Here we look at 14 crystals that contain nitrogen. Their density and band gap, as listed below, are results of calculations with r2SCAN, performed in the unnamed code. The column of mean atomic masses requires no calculation of this kind, since it is determined by the formula alone.

| crystal | structure | density (g/cm³) | band gap (eV) | mean atomic mass (u) |
|---|---|---|---|---|
| AlN | P6_3mc | 3.3 | 4.67 | 20.49 |
| AlGa2N3 | P3m1 | 5.2 | 2.81 | 34.74 |
| Ga3AlN4 | P-4m2 | 5.4 | 2.71 | 36.52 |
| Y3AlN4 | Pm | 4.6 | 2.21 | 43.72 |
| Ge5CN8 | Pm | 5.1 | 1.50 | 34.80 |
| Li3N | P6/mmm | 1.3 | 1.48 | 8.71 |
| Ga4P3N | I-42m | 4.5 | 1.24 | 48.23 |
| SrTaN2 | P6_3/mmc | 9.4 | 0.00 | 74.15 |
| Mo2N | I4_1/amd | 9.5 | 0.00 | 68.64 |
| Ta3N | I4/mmm | 15.2 | 0.00 | 139.21 |
| SiN | NiAs type | 4.2 | 0.00 | 21.05 |
| Ta3N | Cu3Au type | 15.2 | 0.00 | 139.21 |
| TaN | NiAs type | 15.1 | 0.00 | 97.48 |
| Ti3AgN | Pm-3m | 6.1 | 0.00 | 53.10 |

In most cases, a crystal whose density is higher also has a mean atomic mass that is higher. The tendency does not hold for every pair. Compare AlGa2N3 and Ga4P3N: AlGa2N3 has the higher density (5.2 g/cm³ against 4.5 g/cm³), while its mean atomic mass is lower (34.74 u against 48.23 u). Although the atoms of Ga4P3N are heavier on average than those of AlGa2N3, Ga4P3N has the lower density. This follows from the volumes per atom, 17.63 Å³ for Ga4P3N and 11.06 Å³ for AlGa2N3. Density equals mean atomic mass divided by volume per atom, and here the larger volume outweighs the larger mass. The 4 crystals that contain tantalum have a mean density of 13.7 g/cm³, while the others have a mean of 4.9 g/cm³.